The table below lists the minimum direct gaps of 13 crystals that contain lanthanum, as they were calculated with HSE03 in VASP. The calculations started from structures that had already been relaxed with r2SCAN. The mean atomic mass was not a result of the calculations. It followed directly from the formula.

```
crystal    structure  mean atomic mass (u)  minimum direct gap (eV)
NaLaTi2O6     P4/mmm                    35                    3.360
KLaZrTiO6        I-4                    41                    3.859
LaYSc2O6      P4/mmm                    41                    3.773
LaAlO3          P3m1                    43                    3.910
La2ScAlO6     P4/mmm                    45                    4.091
LaScO3          P3m1                    46                    5.056
LaLuAl2O6     P2_1/c                    46                    4.585
LaNbO4         P-4m2                    49                    3.101
KLaHfTiO6      F-43m                    50                    3.579
LaSc2BiO6     P4/mmm                    53                    2.720
LaYCl6           P-6                    55                    5.311
LaLuO3          P3m1                    72                    5.691
CsLaSe2         R-3m                   107                    3.080
```

No clear relation between the mean atomic mass and the minimum direct gap appeared in this table. Among the crystals of the table, LaLuO3 had the largest minimum direct gap, at 5.691 eV, and LaSc2BiO6 the smallest, at 2.720 eV.